The following table contains calculated values of mean nearest-neighbour distance and minimum direct gap for 10 crystals that contain sodium. The calculations were carried out in GPAW 26.7.0 with LDA. The column of mean atomic mass was not produced by the calculations. It is simply worked out from the formula.

\begin{tabular}{lrrrr}
\hline
crystal & structure & mean atomic mass (u) & mean nearest-neighbour distance (Å) & minimum direct gap (eV) \\
\hline
NaGaF4 & R-3m & 28.12 & 2.0195 & 4.80 \\
NaScO2 & R-3m & 24.99 & 2.1698 & 4.72 \\
NaInF4 & R-3m & 35.63 & 2.1434 & 4.53 \\
NaLaO2 & R-3m & 48.47 & 2.4484 & 4.42 \\
NaTlF4 & R-3m & 50.56 & 2.1959 & 3.25 \\
Na2S & antifluorite & 26.01 & 2.7653 & 2.49 \\
Na3ICl2 & P-6m2 & 44.46 & 2.8457 & 2.30 \\
Na2Se & antifluorite & 41.65 & 2.8797 & 2.03 \\
NaBiTe2 & R-3m & 121.79 & 3.1164 & 1.25 \\
RbNaPb2Br6 & P4/mmm & 100.23 & 3.1117 & 1.09 \\
\hline
\end{tabular}

A larger minimum direct gap mostly goes with a smaller mean nearest-neighbour distance in this table, but not in every case. Not all crystals follow the trend, as NaScO2 and NaInF4 show. The minimum direct gap is larger for NaScO2 (4.72 eV versus 4.53 eV), but the mean nearest-neighbour distance of NaScO2, 2.1698 Å, is larger than that of NaInF4, 2.1434 Å.